### Distance to the site's neighbours and change in volume per atom of point defects in crystals that contain calcium

For each of 10 point defects in crystals that contain calcium, the distance to the site's neighbours and change in volume per atom were calculated using PBEsol as implemented in GPAW 26.7.0, and the results are collected in the following table.

```
crystal      crystal structure                                                                defect  mean distance to neighbours (Å)  change in volume (%)
CaH2                      Pnma                                            Ba-doped, cell of 24 atoms                            2.581                  6.80
CaCu5                   P6/mmm                                            Zr-doped, cell of 36 atoms                            3.047                 -1.42
CaTl                 CsCl type                                                              12.5% Hf                            3.124                 -3.19
SrCaSn                    Pnma                                                               12.5% Y                            3.640                 -2.31
CaTi2S4                   P2/m                                                              12.5% Pb                            2.761                  3.68
CaIn2Si2                  P4mm                                                              8.33% Mg                            3.002                 -0.72
CaIn2                 P6_3/mmc                    6.25% Ga, −2.4% biaxial strain in the (0001) plane                            2.933                 -0.66
CaLiP                    P-62m                                            Mg-doped, cell of 27 atoms                            3.000                  0.64
SrCaF4                    R-3m  In-doped, −1.5% biaxial strain in the (0001) plane, cell of 24 atoms                            2.417                  0.87
Ca3Hf3Sn2C2              P-4m2                                                              16.7% Ta                            2.262                 -1.39
```

Crystals with a larger distance to the site's neighbours generally have a smaller change in volume per atom, although the trend is not without exceptions. CaTi2S4 with 12.5% Pb and Ca3Hf3Sn2C2 with 16.7% Ta depart from this trend: CaTi2S4 with 12.5% Pb has the larger distance to the site's neighbours (2.761 Å against 2.262 Å), yet its change in volume per atom is larger (3.68 % against -1.39 %). The distance to the site's neighbours ranges from 2.262 Å for Ca3Hf3Sn2C2 with 16.7% Ta to 3.640 Å for SrCaSn with 12.5% Y.